We calculate the formation energy, lattice parameter a, minimum optical phonon frequency and maximum zone-centre phonon frequency without LO shift of 7 crystals of space group P3m1 that contain arsenic with MACE-MPA-0, using MACE, and collect the values in the table below.

| crystal | formation energy (eV/atom) | a (Å) | min. optical phonon at Γ (cm⁻¹) | max. phonon at Γ, no LO shift (cm⁻¹) |
|---|---|---|---|---|
| YAlAs2 | -0.628 | 4.2270 | 45.6 | 317.4 |
| Ga3AlAs4 | -0.386 | 4.0540 | 49.1 | 332.2 |
| Al3In3AsP5 | -0.377 | 4.0669 | 38.8 | 419.8 |
| Al8Sb3As3P2 | -0.349 | 4.1017 | 31.2 | 419.1 |
| AlGa3Sb3As | -0.193 | 4.3167 | 39.4 | 293.5 |
| MgSiAs2 | -0.160 | 4.1332 | 63.4 | 415.9 |
| GaBSbAs | 0.201 | 3.3565 | 48.0 | 486.5 |

Where the lattice parameter a is larger, the maximum zone-centre phonon frequency without LO shift is mostly lower. Counter to this tendency, the maximum zone-centre phonon frequency without LO shift of Al8Sb3As3P2 (419.1 cm⁻¹) is higher than that of Ga3AlAs4 (332.2 cm⁻¹), even though the lattice parameter a of Al8Sb3As3P2 is larger (4.1017 Å vs 4.0540 Å).